### Calculated distance to the site's neighbours and change in volume per atom for point defects in crystals that contain oxygen

Each row of the table is one of 8 point defects in crystals that contain oxygen, and the columns give the distance to the site's neighbours and change in volume per atom. These numbers were not measured but calculated, with SevenNet-l3i5 in SevenNet.

| crystal | crystal structure | defect | mean distance to neighbours (Å) | change in volume (%) |
|---|---|---|---|---|
| Al2CuO4 | spinel | Fe-doped, cell of 28 atoms | 1.93 | 0.9 |
| TiO2 | Fd-3m | 6.25% F | 1.95 | 1.1 |
| Sr2RuSnO6 | I4/m | 8.33% N | 1.99 | 0.7 |
| Mg3Al2O6 | R3m | 5.56% N | 2.01 | 0.7 |
| ZrHfO4 | Pc | N-doped, cell of 24 atoms | 2.12 | 0.6 |
| ZnO | wurtzite | Pt-doped, cell of 36 atoms | 2.16 | 0.1 |
| WO3 | P4/nmm | La-doped, cell of 32 atoms | 2.33 | 2.8 |
| ZrO2 | P2_1/c | Sr-doped, cell of 24 atoms | 2.48 | 5.2 |

It is natural to ask whether the change in volume per atom and the distance to the site's neighbours are linked. For the crystals in this table, there is no clear sign that they are. The change in volume per atom spans a range from 0.1 % for Pt-doped ZnO up to 5.2 % for Sr-doped ZrO2. These are the smallest and largest values in the table.